The 11 point defects in crystals that contain gallium in the table below were calculated with PBE in GPAW, and for each we give the outward shift of the neighbours, defect formation energy and maximum shift of a host atom.

```
crystal   crystal structure                                                            defect  mean outward shift of neighbours (Å)  defect formation energy (eV)  max. shift of a host atom (Å)
Ga2AsP                  R3m                                      As vacancy, cell of 27 atoms                                 -0.23                          3.03                            0.5
Ga2SeS                    –  Ga vacancy (next to 1 Ga, 1 S and 2 Se), sheet, cell of 35 atoms                                 -0.50                          2.92                            0.9
GaCuSe2               I-42d                                      Ga vacancy, cell of 31 atoms                                 -0.12                          2.31                            0.2
LaGa6Pd              P4/mmm                                      Pd vacancy, cell of 31 atoms                                 -0.14                          2.11                            0.1
GaBAs2                  R3m                               As-on-Ga antisite, cell of 28 atoms                                  0.11                          1.79                            0.3
AlGa5As6               P3m1                 As-on-Ga antisite (site 5 of 5), cell of 36 atoms                                  0.12                          1.76                            0.2
Ga7Te10                 R32                        Ga vacancy (site 1 of 3), cell of 33 atoms                                  0.15                          1.08                            1.4
LiGaSe2                 R3m              Se vacancy (next to 1 Ga and 3 Li), cell of 27 atoms                                 -0.04                          1.06                            0.5
Ga2SbAs                Pmm2                 Sb-on-As antisite (site 2 of 2), cell of 24 atoms                                  0.12                          0.40                            0.1
MnGa2Se4              I-42m                               Ga-on-Mn antisite, cell of 28 atoms                                 -0.05                          0.18                            0.1
ScGaS3                    –                        Sc-on-Ga antisite, sheet, cell of 35 atoms                                  0.12                         -2.25                            0.2
```

As a rule, though not a strict one, the outward shift of the neighbours decreases as the defect formation energy increases. One exception is given by the As-on-Ga antisite in AlGa5As6 and the Ga-on-Mn antisite in MnGa2Se4: the defect formation energy is higher for the As-on-Ga antisite in AlGa5As6 (1.76 eV) than for the Ga-on-Mn antisite in MnGa2Se4 (0.18 eV), while the outward shift of the neighbours is larger for the As-on-Ga antisite in AlGa5As6 (0.12 Å) than for the Ga-on-Mn antisite in MnGa2Se4 (-0.05 Å). Averaged over the 4 crystals that contain selenium, the outward shift of the neighbours is -0.18 Å. For the remaining crystals it is 0.04 Å. The energies below are for neutral defects, where atoms are exchanged with the pure elements.